### A table of band gap, density of states near the Fermi level and formation energy for crystals that contain cadmium

This table lists the band gap, density of states near the Fermi level and formation energy of 9 crystals that contain cadmium. All values were calculated with PBEsol in SIESTA.

```
crystal    structure  band gap (eV)  DOS within 0.2 eV of the Fermi level (states/eV per atom)  formation energy (eV/atom)
CdCu          P4/mmm            0.0                                                        0.3                       0.061
Cd3SnS4         Cmmm            0.0                                                        0.1                      -0.672
HgCdSe2       P4/mmm            0.0                                                        0.3                      -0.389
Cd2SnSe3       P-3m1            0.0                                                        0.1                      -0.528
CdRuP2           R3m            0.0                                                        0.8                       0.134
ZnCdSnO3        Imm2            0.0                                                        0.1                      -1.115
InCd2N          R-3m            0.0                                                        0.4                       0.249
SrCdPb2S6      I-42m            0.0                                                        0.2                      -0.511
ZrCd2         I4/mmm            0.0                                                        0.6                      -0.173
```

In this set, InCd2N has the highest formation energy: 0.249 eV/atom. ZnCdSnO3 lies at the other end, with -1.115 eV/atom. There is a trend here. As the formation energy goes up, the density of states near the Fermi level tends to go up too. Expect some exceptions. Here is a case that breaks the rule. CdCu has a formation energy of 0.061 eV/atom, ZrCd2 one of -0.173 eV/atom. So the formation energy is higher for CdCu. Its density of states near the Fermi level is 0.3 states/eV per atom, though, and that is lower than 0.6 states/eV per atom for ZrCd2. Split the table in two. The 3 crystals that contain tin have a mean formation energy of -0.772 eV/atom. The others have a mean of -0.105 eV/atom.

With PBEsol, calculated band gaps usually come out below the measured ones.